Comparing mean nearest-neighbour distance and ionisation energy in films that contain germanium

Using GPAW with PBE, the mean nearest-neighbour distance and ionisation energy were calculated for 10 films that contain germanium. The table below shows what came out.

| crystal | crystal structure | film | mean nearest-neighbour distance (Å) | ionisation energy (eV) |
|---|---|---|---|---|
| Ge2N2O(010) | Cmc2_1 | 5.8 Å | 1.79 | 6.4 |
| GeO2(001) | rutile | 8.7 Å | 1.85 | 7.0 |
| HfGeO4(001) | I4_1/a | 7.9 Å | 1.86 | 7.5 |
| MgGeO3(001) | C2/m | 17.8 Å | 1.88 | 7.0 |
| Ge6Sb2N4O3(110) | – | 9 Å, Sb at the surface | 1.93 | 4.8 |
| GeSnN2(010) | Ima2 | 11.7 Å | 1.95 | 4.4 |
| Ge2TeS(010) | Cm | 8.1 Å | 2.53 | 4.9 |
| Mg6SiGeSn(100) | Imm2 | 4.6 Å | 2.72 | 3.8 |
| Mg2Ge(111) | antifluorite | 7.4 Å | 2.74 | 3.4 |
| Ge2SnTe3(11-20) | – | 13 Å, Sn at the surface | 2.88 | 4.1 |

There is a tendency in the table: where the mean nearest-neighbour distance is larger, the ionisation energy is usually lower. It is a tendency, not a strict law, so some crystals may not follow it. We can see an exception when we compare HfGeO4(001) with Ge2N2O(010). HfGeO4(001) has the larger mean nearest-neighbour distance (1.86 Å against 1.79 Å), and yet its ionisation energy of 7.5 eV is higher than the 6.4 eV of Ge2N2O(010).